The maximum gap near the Fermi level, change in volume per atom and distance to the site's neighbours shown for these 15 point defects in crystals that contain zirconium come from PBEsol calculations run in VASP.

| crystal | crystal structure | defect | max. gap near the Fermi level (eV) | change in volume (%) | mean distance to neighbours (Å) |
|---|---|---|---|---|---|
| ZrCoBi | half-Heusler | Sn-doped, cell of 24 atoms | 1.0 | -0.3 | 2.642 |
| ZrMnF6 | Fm-3m | In-doped, cell of 32 atoms | 1.7 | -2.4 | 2.106 |
| Ba2ZrHfO6 | P4/mmm | Ni-doped, cell of 40 atoms | 2.1 | -2.9 | 1.967 |
| ZrTi2Pb3O9 | Pm | Hf-doped, cell of 30 atoms | 2.2 | 1.6 | 2.042 |
| ZrTiSi2O8 | Pm | 12.5% N | 2.5 | 5.3 | 1.706 |
| Ba2ZrSnO6 | P4/mmm | 8.33% N | 2.5 | 1.0 | 2.102 |
| Ba2ZrTiO6 | Fm-3m | La-doped, cell of 40 atoms | 2.6 | -0.6 | 2.788 |
| Sr2ZrSnO6 | I4/m | 16.7% N | 2.9 | 2.0 | 2.105 |
| Li2ZrMoO6 | R3 | W-doped, cell of 40 atoms | 3.1 | 0.2 | 1.938 |
| Ba2ZrO4 | I4/mmm | Hf-doped, cell of 35 atoms | 3.1 | -0.3 | 2.079 |
| K2ZrO3 | Pnma | Ca-doped, cell of 24 atoms | 3.1 | 5.3 | 2.539 |
| BaZrO3 | cubic perovskite | Ga-doped, cell of 40 atoms | 3.3 | -1.4 | 2.058 |
| ZrHf3O8 | Pmm2 | Ti-doped, cell of 24 atoms | 3.3 | -0.4 | 1.882 |
| Zr3HfO8 | I-42m | Nb-doped, cell of 24 atoms | 3.3 | -0.6 | 2.006 |
| ZrO2 | P4_2/nmc | Lu-doped, cell of 24 atoms | 3.9 | 0.9 | 2.233 |

The maximum gap near the Fermi level ranges from 1.0 eV for Sn-doped ZrCoBi to 3.9 eV for Lu-doped ZrO2. No clear link between the maximum gap near the Fermi level and the distance to the site's neighbours appears in these data.